## Crystals that contain zirconium: minimum direct gaps

Minimum direct gaps, calculated with HSE06@PBE in GPAW, for 9 crystals that contain zirconium. Values are below. Geometry came from an earlier relaxation with PBEsol, not with the method used here. Mean atomic mass was taken from the chemical formula. No calculation involved.

\begin{tabular}{lrrr}
\hline
crystal & structure & minimum direct gap (eV) & mean atomic mass (u) \\
\hline
ZrSi5N8 & R-3m & 3.063 & 25 \\
Zr2SiGeO8 & Pmmm & 3.295 & 34 \\
CaZrMoO6 & P312 & 4.710 & 36 \\
ZrGeO3 & Pnma & 3.490 & 42 \\
ZrS2 & P4\_2/nmc & 1.979 & 52 \\
BaSrZrSnO6 & Pmmm & 5.561 & 53 \\
ZrHf2Ge3N8 & P1 & 3.511 & 56 \\
ZrHfO4 & P4/mmm & 5.321 & 56 \\
ZrHf4O10 & C2/m & 5.604 & 64 \\
\hline
\end{tabular}

ZrHf4O10 has the largest minimum direct gap in the table, 5.604 eV. ZrS2 has the smallest, 1.979 eV. Where the mean atomic mass is higher, the minimum direct gap is mostly larger as well.

ZrS2 and Zr2SiGeO8 go against this. Mean atomic mass: 52 u for ZrS2, 34 u for Zr2SiGeO8. Minimum direct gap: 1.979 eV for ZrS2, 3.295 eV for Zr2SiGeO8. So ZrS2 has the higher mean atomic mass but the smaller minimum direct gap. The 6 crystals that contain oxygen average 4.663 eV in minimum direct gap. The others average 2.851 eV.